The table below lists the minimum direct gap and mean nearest-neighbour distance of 15 films that contain magnesium, all calculated with r2SCAN in VASP.

| crystal | crystal structure | film | minimum direct gap (eV) | mean nearest-neighbour distance (Å) |
|---|---|---|---|---|
| MgCd2S3(010) | Imm2 | 6.1 Å | 2.654 | 2.46 |
| MgCdAsCl(11-20) | P3m1 | 4.4 Å | 1.855 | 2.46 |
| MgTe(110) | – | 12 Å, Te at the surface | 0.998 | 2.83 |
| MgZn4S5(11-20) | R3m | 5.8 Å | 3.254 | 2.28 |
| Mg2Sn(111) | antifluorite | 7.8 Å | 1.599 | 2.87 |
| CaMg2Sb2(10-11) | P-3m1 | 7.1 Å | 1.454 | 2.82 |
| MgO(11-20) | wurtzite | 6.6 Å | 3.702 | 1.92 |
| MgZn2Se3(11-20) | P3m1 | 6.1 Å | 2.705 | 2.42 |
| MgScGaO4(11-20) | R3m | 6.6 Å | 3.787 | 1.93 |
| MgZn2CdS4(010) | Cm | 7.8 Å | 3.034 | 2.32 |
| MgHgTe2(11-20) | R3m | 9.2 Å | 1.641 | 2.76 |
| BaMgC2O6(11-20) | R-3m | 5.0 Å | 4.689 | 1.49 |
| MgSe(001) | rock salt | 16.3 Å | 2.761 | 2.69 |
| Mg2C(110) | antifluorite | 15.3 Å | 0.940 | 2.30 |
| Mg5ZnO6(100) | C2/m | 12.7 Å | 4.024 | 2.09 |

- The minimum direct gap ranges from 0.940 eV for Mg2C(110) to 4.689 eV for BaMgC2O6(11-20).
- As a rule, though not without exceptions, the crystals whose minimum direct gap is larger are those whose mean nearest-neighbour distance is smaller.
- The comparison of MgSe(001) with Mg2C(110) runs against this pattern. Although MgSe(001) has a larger minimum direct gap (2.761 eV versus 0.940 eV), its mean nearest-neighbour distance of 2.69 Å is larger than that of Mg2C(110) (2.30 Å).
- The 4 crystals that contain oxygen have a mean minimum direct gap of 4.050 eV, compared with 2.081 eV for the others.